### Calculated effective hole mass, density and shear modulus for crystals that contain tungsten

Listed below are the effective hole mass, density and shear modulus of 9 crystals that contain tungsten, as calculated with rVV10 in the unnamed plane-wave code.

```
crystal           hole mass (mₑ)  density (g/cm³)  shear modulus (GPa)
WMo3S8 (P-6m2)              0.79              5.4                36.52
WMoO6 (P2_1/m)              1.77              6.1                48.40
WMoO6 (Pmc2_1)              1.76              6.1                48.55
W3MoS8 (P-6m2)              0.73              6.7                38.21
WMoSe2S2 (P-6m2)            0.80              7.0                34.94
WMoTe2S2 (Cm)               1.82              7.2                25.44
W3Te2S4 (P1)                0.95              8.0                25.89
W4Te5S3 (Cm)                1.52              8.6                28.72
W2Te3S (Cm)                 1.40              8.7                29.21
```

In most cases, the crystal with the higher shear modulus has the lower density. W2Te3S and WMoTe2S2 go against this tendency. With a shear modulus of 29.21 GPa, W2Te3S is above WMoTe2S2 (25.44 GPa), while the density of W2Te3S, 8.7 g/cm³, is higher than that of WMoTe2S2, 7.2 g/cm³. If you take only the 6 crystals that contain molybdenum, the mean density is 6.4 g/cm³, compared with 8.4 g/cm³ for the rest.